### Table of minimum direct gap, ionisation energy and electron affinity for films with (010) faces

The table lists the minimum direct gap, ionisation energy and electron affinity of 15 films with (010) faces. All values were calculated with HSE06@PBE in GPAW. The geometries come from a prior relaxation with PBEsol.

```
crystal	crystal structure	film	minimum direct gap (eV)	ionisation energy (eV)	electron affinity (eV)
HfGeO4(010)	P2_1/m	5.8 Å	6.203	9.030	2.83
TaNbO5(010)	P2_1/m	3.8 Å	4.785	7.927	3.26
MgSiN2(010)	Pna2_1	12.9 Å	4.549	6.423	2.11
ZrSi3O8(010)	Cmmm	9.5 Å	4.487	7.989	3.50
LaSbO4(010)	Pbcn	19.4 Å	4.423	6.494	2.07
SiGeN2O(010)	Cc	5.6 Å	3.492	7.247	3.82
ZnGeN2(010)	P2_1/c	6.4 Å	2.918	6.756	3.89
Al3Ga2As3P2(010)	Cm	4.0 Å	2.780	6.047	3.43
InBiS3(010)	P2_1/m	7.7 Å	2.623	6.085	3.60
MgZn2Te2Se(010)	Imm2	4.3 Å	2.620	5.897	3.28
AlGaInN3(010)	Cm	14.7 Å	2.370	6.060	3.69
Si5Ge(010)	Imm2	5.8 Å, H-capped	2.127	5.085	2.96
BaSeS(010)	Cc	7.2 Å	2.076	4.347	2.30
AlIn2N3(010)	Imm2	5.1 Å	1.573	5.472	4.24
AlGa3SbAs3(010)	Cm	10.2 Å	1.510	5.219	4.04
```

The largest minimum direct gap in the table belongs to HfGeO4(010), with 6.203 eV. The smallest belongs to AlGa3SbAs3(010), with 1.510 eV. Where the minimum direct gap is larger, the ionisation energy is mostly higher too.

Compare MgSiN2(010) with SiGeN2O(010). MgSiN2(010) has the larger minimum direct gap of the two, 4.549 eV against 3.492 eV. Its ionisation energy is still lower, 6.423 eV against 7.247 eV. This pair is an exception. The 5 crystals that contain oxygen have a mean minimum direct gap of 4.678 eV. The others have a mean of 2.515 eV.